Here we look at 14 crystals of three elements. For each one, the table gives the elastic constant C13, Debye temperature, longitudinal speed of sound and maximum zone-centre phonon frequency without LO shift, calculated with PET-OMat-S using UPET.

```
crystal   structure  C13 (GPa)  elastic Debye temperature (K)  longitudinal speed of sound (km/s)  max. phonon at Γ, no LO shift (cm⁻¹)
SrZrBi2        R-3m      43.00                          158.1                                 3.0                                 147.1
Pb2TeS         R-3m      32.01                          173.9                                 3.0                                 153.2
NiAuSn2          R3      70.89                          190.1                                 3.5                                 225.4
CsCd4P3      P4/mmm      10.97                          184.5                                 3.0                                 247.5
Co2NiMo2     I4/mmm     179.28                          360.1                                 5.6                                 264.5
MnCo4Ni3      P-4m2     137.79                          473.1                                 5.7                                 270.4
Mn2TeS         P3m1      22.76                          171.6                                 3.3                                 279.4
Hf2AlCu      P4/mmm      96.96                          265.4                                 4.1                                 282.7
NiRu3Si8       R-3m     142.00                          313.1                                 6.0                                 335.9
Ga6SbP5        P3m1      30.27                          360.5                                 5.3                                 362.0
Al4CuRh      P4/mmm      89.74                          409.5                                 6.1                                 377.6
ScGa2N3        P3m1      77.82                          532.0                                 7.0                                 662.9
Ti3CrC2    P6_3/mmc     141.47                          632.7                                 8.2                                 700.7
Zr3Ge3N8       R-3m     113.42                          481.8                                 6.7                                 805.3
```

Of all the crystals in the table, Co2NiMo2 has the highest elastic constant C13, at 179.28 GPa, and CsCd4P3 has the lowest elastic constant C13, at 10.97 GPa. Comparing any two crystals in the table, the one with the higher elastic constant C13 will usually have the higher longitudinal speed of sound too. This is a general pattern rather than a rule without exceptions.

One exception is given by Co2NiMo2 and ScGa2N3, with values of elastic constant C13 of 179.28 GPa and 77.82 GPa and values of longitudinal speed of sound of 5.6 km/s and 7.0 km/s. Here the crystal with the higher elastic constant C13, Co2NiMo2, has the lower longitudinal speed of sound. NiRu3Si8 and Ti3CrC2 have nearly the same elastic constant C13, 142.00 GPa and 141.47 GPa, but their longitudinal speed of sound differs clearly: 6.0 km/s against 8.2 km/s.